## Crystals of the Cu3Au type: minimum optical phonon frequency, mean nearest-neighbour distance and Fermi velocity

Consider 12 crystals of the Cu3Au type. For each of them, minimum optical phonon frequency, mean nearest-neighbour distance and Fermi velocity were calculated with PBEsol, using the unnamed plane-wave code, and the results are collected in the table.

```
crystal  min. optical phonon at Γ (cm⁻¹)  mean nearest-neighbour distance (Å)  mean Fermi velocity (×10⁵ m/s)
Cd3Pd                                 97                                2.943                            12.2
Al3Pt                                103                                2.759                             6.8
Zr3Ag                                107                                3.071                             2.9
Ti3Mn                                120                                2.780                             2.9
PaIr3                                130                                2.855                             6.4
NbIr3                                140                                2.745                             6.1
NiW3                                 152                                2.730                             5.5
Ti3Sn                                165                                2.908                             2.0
CoCu3                                179                                2.505                             2.0
Al3Mo                                206                                2.762                             3.9
AlFe3                                230                                2.545                             2.8
LiFe3                                240                                2.465                             3.3
```

If the rows are compared pairwise, the one with the larger mean nearest-neighbour distance usually has the lower minimum optical phonon frequency. Against the tendency, Ti3Sn combines a larger mean nearest-neighbour distance than Al3Pt (2.908 Å against 2.759 Å) with a minimum optical phonon frequency that is higher (165 cm⁻¹ against 103 cm⁻¹). Reading down the column, Zr3Ag has the largest mean nearest-neighbour distance, 3.071 Å, and LiFe3 the smallest, 2.465 Å.